Listed here are 7 crystals with the half-Heusler structure together with their Debye temperature, elastic constant C12, lattice parameter a and Poisson's ratio. The values were computed with PET-OMAD-S in UPET.

```
crystal,elastic Debye temperature (K),C12 (GPa),a (Å),Poisson's ratio
YPtBi,229.78,63,6.65,0.29
YPdBi,242.19,56,6.63,0.29
MgPdBi,202.49,60,6.42,0.35
YNiBi,286.88,42,6.39,0.25
NbRuSi,296.05,167,5.85,0.41
AlCuIr,160.74,164,5.63,0.46
VCoSi,587.68,128,5.37,0.28
```

Among these crystals the elastic constant C12 is highest for NbRuSi (167 GPa) and lowest for YNiBi (42 GPa). The data show that a higher elastic constant C12 is usually found alongside a higher Poisson's ratio. An exception is found in MgPdBi and VCoSi: the Poisson's ratio of MgPdBi is higher (0.35 against 0.28), but its elastic constant C12 of 60 GPa is lower than the 128 GPa of VCoSi. Along YNiBi 42 GPa, YPdBi 56 GPa, YPtBi 63 GPa, where a single element moves down its group, the elastic constant C12 increases from each member to the next. A mean elastic constant C12 of 55 GPa is found for the 4 crystals that contain bismuth, and one of 153 GPa for the others.